A table of transverse speed of sound and Drude plasma energy for crystals of space group Cmmm that contain tungsten

The table below lists the transverse speed of sound and Drude plasma energy of 6 crystals of space group Cmmm that contain tungsten, all calculated with r2SCAN in the unnamed plane-wave code.

| crystal | transverse speed of sound (km/s) | Drude plasma energy (eV) |
|---|---|---|
| WMoSi4 | 5.0 | 2.5 |
| VWSi4 | 4.9 | 3.9 |
| NbWSi4 | 4.7 | 4.3 |
| TaW3 | 2.6 | 6.6 |
| NbW | 2.3 | 8.1 |
| TaW | 2.0 | 7.8 |

Crystals with a higher transverse speed of sound tend to have a lower Drude plasma energy. One pair that goes against it is NbW and TaW. Although NbW has the higher transverse speed of sound, 2.3 km/s compared with 2.0 km/s, its Drude plasma energy of 8.1 eV is higher than the 7.8 eV of TaW. The highest transverse speed of sound in the table belongs to WMoSi4, at 5.0 km/s, and the lowest transverse speed of sound to TaW, at 2.0 km/s.